## Crystals of three elements and their calculated formation energy and mean nearest-neighbour distance

The table below lists the formation energy and mean nearest-neighbour distance of 10 crystals of three elements, as calculated with r2SCAN+D4 in the unnamed code. It should be kept in mind that the mean atomic mass follows from the formula alone and is not a computed result.

```
crystal	mean atomic mass (u)	formation energy (eV/atom)	mean nearest-neighbour distance (Å)
InCu3O2 (Cmme)	56.2	-0.48	1.9038
Ga5InN6 (P3m1)	45.6	-0.58	1.9507
GaIn2N3 (P3m1)	56.9	-0.26	2.0417
Cu8Se3O (F-43m)	63.4	0.06	2.0664
InCuSe2 (P6_3/mmc)	84.1	-0.37	2.3636
Ga4SbAs3 (Cm)	78.2	-0.35	2.4678
Ga2TeSe (P-6m2)	86.5	-0.52	2.4970
In2SeS (P-6m2)	85.2	-0.71	2.5845
GaIn3Sb4 (Pmm2)	112.7	-0.21	2.7398
Bi4SeS5 (Pm)	107.5	-0.48	2.7797
```

In most cases, the crystals whose mean atomic mass is higher are also those whose mean nearest-neighbour distance is larger. The tendency does not hold in every case. Compare InCu3O2 and Ga5InN6: the former has the higher mean atomic mass (56.2 u against 45.6 u), but its mean nearest-neighbour distance is smaller (1.9038 Å against 1.9507 Å). The mean nearest-neighbour distance is largest for Bi4SeS5, which reaches 2.7797 Å, and smallest for InCu3O2, which has 1.9038 Å.